Table: band gap, electron affinity and ionisation energy for films that contain selenium

This page gives calculated band gap, electron affinity and ionisation energy for 6 films that contain selenium. The calculations were done in VASP at the HSE03 level. These calculations start from structures that had already been relaxed with r2SCAN.

```
crystal	crystal structure	film	band gap (eV)	electron affinity (eV)	ionisation energy (eV)
Sn4PbSe5(110)	I4/mmm	12.0 Å	0.910	3.4	4.286
Ge4SnTe4Se(11-20)	R3m	4.2 Å	1.162	3.9	5.060
Hg2TeSe(11-20)	R3m	9.1 Å	1.125	4.3	5.459
Cd5Te4Se(100)	I-4m2	9.1 Å	1.906	3.8	5.722
ZnHgTeSe(11-20)	P3m1	8.6 Å	1.699	4.2	5.856
CdHgSeS(11-20)	R3m	6.4 Å	1.782	4.2	6.029
```

There is a rough trend that the ionisation energy is higher where the band gap is larger. Ge4SnTe4Se(11-20) and Hg2TeSe(11-20) go the other way. Although the band gap of Ge4SnTe4Se(11-20) (1.162 eV) is larger than that of Hg2TeSe(11-20) (1.125 eV), the ionisation energy of Ge4SnTe4Se(11-20) (5.060 eV) is lower than that of Hg2TeSe(11-20) (5.459 eV).